## Results for crystals of three elements: minimum direct gaps

The table lists the minimum direct gaps of 12 crystals of three elements, calculated with revTPSS in VASP 6.6.1. No calculation is needed for the mean atomic mass, which follows from the formula.

| crystal | minimum direct gap (eV) | mean atomic mass (u) |
|---|---|---|
| MgCdTe2 (P3m1) | 1.527 | 97.98 |
| LaAlO3 (cubic perovskite) | 3.565 | 42.78 |
| WSnO5 (I4mm) | 2.267 | 54.65 |
| B4AsP3 (Amm2) | 1.142 | 26.39 |
| SnSiO4 (I4_1/a) | 2.209 | 35.13 |
| SrZn2P2 (P-3m1) | 1.014 | 56.07 |
| SiGeO4 (Cmmm) | 2.925 | 27.45 |
| LaScO3 (cubic perovskite) | 2.788 | 46.37 |
| YPdSb (half-Heusler) | 1.075 | 105.70 |
| ScAlO3 (cubic perovskite) | 2.399 | 23.99 |
| B2PN (P3m1) | 0.869 | 16.65 |
| B4SbP3 (Amm2) | 0.439 | 32.24 |

The mean atomic mass does not follow the minimum direct gap in any clear way here. LaAlO3 has the largest minimum direct gap in the table, 3.565 eV, and B4SbP3 the smallest, 0.439 eV.